We calculate the degrees of spin polarisation near the Fermi level of 14 crystals of four elements. We use LDA and run the calculations in Quantum ESPRESSO 7.5. The table below shows the results. The geometries are those relaxed with PBE, not with the method used for the values. We list the mean atomic mass for comparison. It comes from the formula, not from the calculations.

| crystal | structure | mean atomic mass (u) | degree of spin polarisation (%) |
|---|---|---|---|
| BaRu2PbO6 | I-42m | 64.3 | 3 |
| BaSrRu2O6 | Imm2 | 52.3 | 5 |
| HfTi2Cr2N5 | R3m | 44.8 | 6 |
| MnCoPtRu | P4mm | 102.5 | 9 |
| FeNiGe2O6 | R-3 | 35.6 | 18 |
| VCdSO2 | P4/mmm | 45.5 | 27 |
| NbFePb2O6 | P4/mmm | 65.9 | 44 |
| Sr2NbRuO6 | I4/m | 46.5 | 49 |
| La2VRuO6 | P4/mmm | 52.6 | 49 |
| Co2NiPdPt2 | C2/m | 112.2 | 59 |
| Fe3Ir3AsP2 | Pm | 97.9 | 69 |
| Ba2HfCrO6 | P4/mmm | 60.1 | 100 |
| Ba2CoMoO6 | Fm-3m | 52.6 | 100 |
| FeNiC2O6 | R-3 | 23.5 | 100 |

Compare the degree of spin polarisation near the Fermi level with the mean atomic mass. No clear trend links them in this set. The mean degree of spin polarisation near the Fermi level is 23 % for the 5 crystals that contain ruthenium and 58 % for all others.